**Calculated longitudinal speed of sound, Young's modulus and mean nearest-neighbour distance for crystals of three elements**

The following values of longitudinal speed of sound, Young's modulus and mean nearest-neighbour distance were obtained by calculation for 7 crystals of three elements. All calculations used PET-OMat-S as implemented in UPET 0.3.1.

| crystal | longitudinal speed of sound (km/s) | Young's modulus (GPa) | mean nearest-neighbour distance (Å) |
|---|---|---|---|
| ScIn2N3 (Immm) | 6.505 | 239.85 | 2.297 |
| Lu2Fe3Si5 (Ibam) | 6.197 | 249.97 | 2.409 |
| Ti2NiCu (P4/nmm) | 5.835 | 164.69 | 2.546 |
| Ga2SbAs (Pmn2_1) | 4.268 | 81.40 | 2.537 |
| HfPtGe (half-Heusler) | 4.233 | 152.49 | 2.673 |
| Mg5Te4S (R3m) | 3.886 | 32.63 | 2.706 |
| K3Fe2Cl7 (I4/mmm) | 3.752 | 26.98 | 2.665 |

The highest Young's modulus in the table is that of Lu2Fe3Si5, at 249.97 GPa, and the lowest is that of K3Fe2Cl7, at 26.98 GPa. The data show that a higher Young's modulus is usually found alongside a higher longitudinal speed of sound. An exception is found in ScIn2N3 and Lu2Fe3Si5: the longitudinal speed of sound of ScIn2N3 is higher (6.505 km/s against 6.197 km/s), but its Young's modulus of 239.85 GPa is lower than the 249.97 GPa of Lu2Fe3Si5.